## Volume per atom and density of crystals of three elements

This table summarises the volume per atom and density of 18 crystals of three elements. The values are not measured but were calculated with r2SCAN+rVV10 in VASP. Unlike the other quantities, the mean atomic mass is not calculated but derived from the chemical formula.

```
crystal   structure  volume per atom (Å³)  mean atomic mass (u)  density (g/cm³)
ZnCd3Te4      P-43m                32.975                114.13            5.747
SnSb2Te4       R-3m                32.687                124.66            6.333
ZnPbSe2       P-6m2                30.704                107.63            5.821
Ti4Te7Se         Pm                27.573                 96.97            5.840
HfTiO4        F-43m                26.890                 48.39            2.988
HfTeS         P-6m2                26.040                112.72            7.188
Ga2HgSe4        I-4                25.598                 93.70            6.079
ZrHfSe4       P-3m1                25.446                 97.60            6.369
GeBi2S4       I-4m2                24.277                 88.40            6.047
TaSi3Ge4      P-43m                22.578                 69.47            5.109
GaInAs2        R-3m                20.696                 83.60            6.707
Sc3PbB        Pm-3m                20.367                 70.58            5.754
MnPS3          C2/m                20.349                 36.42            2.972
Nb6AlSn        Pm-3                18.155                 87.89            8.039
YTaO4         I-4m2                14.664                 55.64            6.301
LuYO3      P6_3/mmc                14.600                 62.37            7.094
Ni8Si3Ge       Imm2                10.800                 52.20            8.027
SiGe3O8        Cmmm                 8.959                 31.16            5.776
```

Within this set, the largest volume per atom belongs to ZnCd3Te4 (32.975 Å³), while the smallest volume per atom is found for SiGe3O8 (8.959 Å³). In general, the mean atomic mass increases with the volume per atom, although the correspondence is not strict.

One departure concerns HfTiO4 and Nb6AlSn. With a volume per atom of 26.890 Å³, HfTiO4 exceeds Nb6AlSn (18.155 Å³), while its mean atomic mass, at 48.39 u, is lower than that of Nb6AlSn, at 87.89 u. With a volume per atom of 20.696 Å³, GaInAs2 closely matches MnPS3 (20.349 Å³), but the mean atomic mass of GaInAs2, 83.60 u, is clearly distinct from the 36.42 u of MnPS3. A mean volume per atom of 14.112 Å³ is found for the 3 crystals that contain silicon, as against 24.068 Å³ for the rest of the table.